Using ABINIT 10.8.3 with LDA, lattice parameter b, minimum direct gap, formation energy and mean nearest-neighbour distance were computed for 7 crystals of space group Cmmm that contain oxygen, and these values make up the table below.

```
crystal,b (Å),minimum direct gap (eV),formation energy (eV/atom),mean nearest-neighbour distance (Å)
Si2SnPbO8,6.460,1.2,-2.170,1.83
NbAlO4,6.433,1.4,-3.163,1.92
HfGeO4,6.555,1.7,-2.927,1.92
HfSiO4,6.430,1.9,-3.387,1.83
HfSnO4,6.755,2.5,-2.960,2.05
Si2GeSnO8,6.230,2.9,-2.487,1.81
HfSi2SnO8,6.396,3.1,-2.904,1.82
```

Reading down the column, HfSnO4 has the largest lattice parameter b, 6.755 Å, and Si2GeSnO8 the smallest, 6.230 Å. If the rows are compared pairwise, the one with the larger lattice parameter b usually also has the larger mean nearest-neighbour distance. Compare Si2SnPbO8 with NbAlO4. With 6.460 Å against 6.433 Å, Si2SnPbO8 has the larger lattice parameter b, and still its mean nearest-neighbour distance is smaller: 1.83 Å against 1.92 Å. Among the crystals, 4 contain silicon. Their mean lattice parameter b is 6.379 Å, while that of the others is 6.581 Å. Along HfSiO4 6.430 Å, HfGeO4 6.555 Å, HfSnO4 6.755 Å, where one element moves down its group, the lattice parameter b goes up with each step.